**Calculated band gap and formation energy for crystals of space group Imm2 that contain sulfur**

The band gap and formation energy given below for 15 crystals of space group Imm2 that contain sulfur come from calculations with PBEsol in Quantum ESPRESSO. The column of mean atomic masses is derived from the formulas, not from the calculations.

| crystal | mean atomic mass (u) | band gap (eV) | formation energy (eV/atom) |
|---|---|---|---|
| Hg3Se2S | 132.0 | 0.000 | −0.19 |
| ZnHg2Te2S | 125.6 | 0.000 | −0.23 |
| Hg7SeS6 | 119.7 | 0.000 | −0.18 |
| TaReTe2S2 | 114.4 | 0.000 | −0.57 |
| Au2SnS3 | 101.5 | 0.000 | −0.08 |
| Cd7Se6S | 92.3 | 0.476 | −0.56 |
| Cd5TeSeS3 | 86.5 | 0.415 | −0.54 |
| ZnCd2SeS2 | 72.2 | 1.002 | −0.65 |
| Zn4CdSe4S | 72.2 | 1.136 | −0.66 |
| NbSbCS | 64.7 | 0.000 | −0.05 |
| MnCd2S3 | 62.7 | 0.407 | −0.57 |
| NbV2WS8 | 52.9 | 0.000 | −0.79 |
| CsInP2S6 | 50.2 | 1.340 | −0.50 |
| MgZn2SeS2 | 49.7 | 1.974 | −0.94 |
| Mg7SeS6 | 31.5 | 2.810 | −1.39 |

For the 3 crystals that contain mercury, the mean band gap comes to 0.000 eV, and for the rest it comes to 0.797 eV. The band gap and the mean atomic mass broadly move in opposite directions: a larger band gap usually comes with a lower mean atomic mass. Cd7Se6S and NbV2WS8 run against this tendency. Although the band gap of Cd7Se6S is larger, 0.476 eV as against 0.000 eV, its mean atomic mass (92.3 u) is higher than that of NbV2WS8 (52.9 u). Measured band gaps are usually larger than those calculated with PBEsol.